**Table of density of states near the Fermi level and elastic constant C44 for crystals of space group P3m1**

Below are the density of states near the Fermi level and elastic constant C44 for 14 crystals of space group P3m1. All values were calculated with r2SCAN using the unnamed code.

```
crystal,DOS within 0.2 eV of the Fermi level (states/eV per atom),C44 (GPa)
Al2InBiAs2,0.105,21.86
NbAlC2,0.112,111.54
Zr2HfC2N,0.160,188.26
TiCrSiC3,0.199,9.39
ZrHf2CN2,0.259,193.03
ZrMoN,0.318,85.30
HfTi3Al2C2,0.327,115.99
AlCuPt2,0.342,53.56
HfWSi,0.428,88.96
TiNb2SiC4,0.453,58.45
NbMoN,0.619,73.19
Cu2AgRu,0.752,41.43
AlCuIr2,0.794,90.80
AgPt2Ru,1.104,35.68
```

For the density of states near the Fermi level, the extremes are AgPt2Ru at 1.104 states/eV per atom and Al2InBiAs2 at 0.105 states/eV per atom. Comparing the elastic constant C44 with the density of states near the Fermi level does not reveal any clear pattern here. Grouping the crystals helps here: the 6 that contain carbon have a mean density of states near the Fermi level of 0.252 states/eV per atom, the rest a mean of 0.558 states/eV per atom.